For 8 crystals that contain oxygen, the table gives the density of states near the Fermi level and maximum atomic spin moment. These are calculated values, obtained with PBE in SIESTA. Structure relaxation had been done separately, with PBEsol.

| crystal | structure | DOS within 0.2 eV of the Fermi level (states/eV per atom) | max. spin moment of an atom (μB) |
|---|---|---|---|
| CoNiSb2O6 | P4mm | 0.5 | 0.837 |
| Ba2SrIrO6 | Fm-3m | 0.4 | 1.215 |
| MnO2 | Pnnm | 0.2 | 2.390 |
| LaYFe2O6 | I-42m | 0.5 | 2.704 |
| Sr2FeCoO6 | P4/mmm | 0.4 | 2.787 |
| CrSnBi2O6 | R3 | 0.2 | 2.860 |
| Fe2CoO3 | I4/mmm | 0.7 | 3.680 |
| Y2MnFeO6 | P-6m2 | 0.3 | 3.685 |

Sorting the crystals by density of states near the Fermi level does not put them in any recognizable order of maximum atomic spin moment.